Below are the band gap and lattice parameter b of 8 crystals of space group Fmm2. They were calculated, not measured. The method was PBEsol, and the program was the unnamed code.

```
crystal        band gap (eV)   b (Å)
CuAg6Pd5Sn4             0.00  11.676
Ca2Ti2S5O               0.00   9.622
Ca2V2S3O3               0.00   9.744
Ba2CaTi4PbO12           2.24  11.174
Ca2Zr2S3O3              1.30  10.221
Ca2Ti2SO5               2.29   8.510
Ca2Hf2S3O3              1.56  10.129
Ca2Ti2S3O3              0.44   9.849
```

No clear tendency links the band gap to the lattice parameter b here.